This table contains 12 films with (11-20) faces together with their ionisation energy and minimum direct gap, each calculated with PBEsol+D3(BJ) as implemented in VASP. All crystal structures were relaxed beforehand with PBE.

```
crystal          crystal structure   film  ionisation energy (eV)  minimum direct gap (eV)
CdZnS2(11-20)                  R3m  8.0 Å                    6.07                    1.890
MgZnSe2(11-20)                P3m1  8.3 Å                    6.07                    2.292
Cd2SeS(11-20)                 P3m1  6.4 Å                    5.98                    1.813
ZnCdO2(11-20)                 P3m1  5.2 Å                    5.86                    1.112
ZnCdTe2(11-20)                 R3m  6.8 Å                    5.32                    1.524
Al2InN3(11-20)                P3m1  9.8 Å                    5.28                    1.109
Ga5As2P3(11-20)                R3m  7.9 Å                    5.21                    1.540
AlInAs2(11-20)                 R3m  6.3 Å                    5.20                    0.589
CdSnP2(11-20)                  R3m  8.5 Å                    5.15                    0.540
Al2InP2N(11-20)               P3m1  5.6 Å                    5.15                    0.682
Ga2BiAs(11-20)                P3m1  6.5 Å                    4.68                    0.677
Bi(11-20)                     R-3m  6.9 Å                    4.49                    0.394
```

With some exceptions, the crystals with a higher ionisation energy are also those with a larger minimum direct gap. Compared with Ga5As2P3(11-20), ZnCdO2(11-20) has a higher ionisation energy (5.86 eV against 5.21 eV) and nevertheless a smaller minimum direct gap (1.112 eV against 1.540 eV). MgZnSe2(11-20) has the largest minimum direct gap of all entries, 2.292 eV, while Bi(11-20) has the smallest minimum direct gap, 0.394 eV.